# Computed maximum zone-centre phonon frequency without LO shift and minimum optical phonon frequency in crystals that contain oxygen

For this exercise I calculated the maximum zone-centre phonon frequency without LO shift and minimum optical phonon frequency of 7 crystals that contain oxygen with PET-OMat-S, running UPET 0.3.1, and collected the results in the table below. Unlike the other columns, the mean atomic mass needs no calculation beyond the formula.

| crystal | structure | max. phonon at Γ, no LO shift (cm⁻¹) | min. optical phonon at Γ (cm⁻¹) | mean atomic mass (u) |
|---|---|---|---|---|
| Zr3HfO8 | Pmm2 | 685.38 | 73.5 | 48.3 |
| MgZn2CdO4 | Amm2 | 556.23 | 53.1 | 41.4 |
| Zr4In2BO | P-3m1 | 538.35 | 52.8 | 77.7 |
| BaCu2O2 | I4_1/amd | 593.66 | 46.8 | 59.3 |
| ZrTiPb2O6 | P4mm | 794.58 | 35.2 | 64.9 |
| ScNb2GaO8 | C222 | 881.77 | -90.8 | 35.7 |
| TaGePbBiO6 | F-43m | 798.91 | -236.5 | 76.6 |

- The minimum optical phonon frequency ranges from -236.5 cm⁻¹ for TaGePbBiO6 up to 73.5 cm⁻¹ for Zr3HfO8.
- Crystals with a higher maximum zone-centre phonon frequency without LO shift mostly have a lower minimum optical phonon frequency.
- Compare Zr3HfO8 with Zr4In2BO: with maximum zone-centre phonon frequency without LO shift values of 685.38 cm⁻¹ and 538.35 cm⁻¹, the maximum zone-centre phonon frequency without LO shift of Zr3HfO8 is higher. Its minimum optical phonon frequency, however, is higher, at 73.5 cm⁻¹ against 52.8 cm⁻¹.
- Averaged over the 3 crystals that contain zirconium, the minimum optical phonon frequency is 53.8 cm⁻¹, against -56.9 cm⁻¹ for the rest.
- Compare ZrTiPb2O6 and TaGePbBiO6: almost equal in maximum zone-centre phonon frequency without LO shift, at 794.58 cm⁻¹ and 798.91 cm⁻¹, yet far apart in minimum optical phonon frequency, at 35.2 cm⁻¹ and -236.5 cm⁻¹.

Imaginary phonon frequencies appear in the table as negative values. Whenever one turns up, we can conclude that the structure is not stable in this form.